# Calculated band gap, electron affinity and ionisation energy for films with (010) faces

We calculated the band gap, electron affinity and ionisation energy of 14 films with (010) faces. The method was PBEsol. The program was GPAW with local orbitals. The results are collected in the table below.

```
crystal          crystal structure    film  band gap (eV)  electron affinity (eV)  ionisation energy (eV)
In3Sb2As(010)                 Imm2  20.3 Å          0.176                   4.270                   4.446
AlInCu2O4(010)                C2/m   4.6 Å          0.427                   4.224                   4.651
CuBiS2(010)                   Pnma   3.9 Å          0.572                   3.884                   4.456
GeSnN2(010)                   Ima2  11.5 Å          0.587                   3.868                   4.455
Si2CN4(010)                 P2_1/m   4.1 Å          0.638                   4.763                   5.401
Pb3SeS2(010)                  Immm   9.0 Å          0.802                   3.545                   4.347
ScAlN2(010)                   Pmmn   8.7 Å          1.004                   3.073                   4.077
Ga3InSbAs3(010)                 Cm   4.2 Å          1.500                   3.530                   5.030
Nb2O5(010)                    Pmmn   6.4 Å          1.558                   4.260                   5.818
Sn2PbO3(010)                P2_1/m   3.9 Å          1.578                   3.284                   4.862
AlInP2(010)                 Pmc2_1   6.9 Å          1.599                   3.818                   5.418
Al3InN4(010)                    Cm   6.4 Å          1.810                   3.857                   5.667
Zn2Cd3S5(010)                   Cm   7.9 Å          1.923                   4.154                   6.077
SiGeO4(010)                     Pc   7.1 Å          3.286                   4.411                   7.696
```

There is a tendency in the table. Crystals with a larger band gap generally show a higher ionisation energy. It holds for most crystals, but not necessarily for all. Take ScAlN2(010) and AlInCu2O4(010) as a counterexample. Their band gap values are 1.004 eV and 0.427 eV. Their ionisation energy values are 4.077 eV and 4.651 eV. So ScAlN2(010) has the larger band gap, but its ionisation energy is lower. Which crystal has the largest band gap? The answer is SiGeO4(010), with 3.286 eV. The smallest band gap is found for In3Sb2As(010), with 0.176 eV.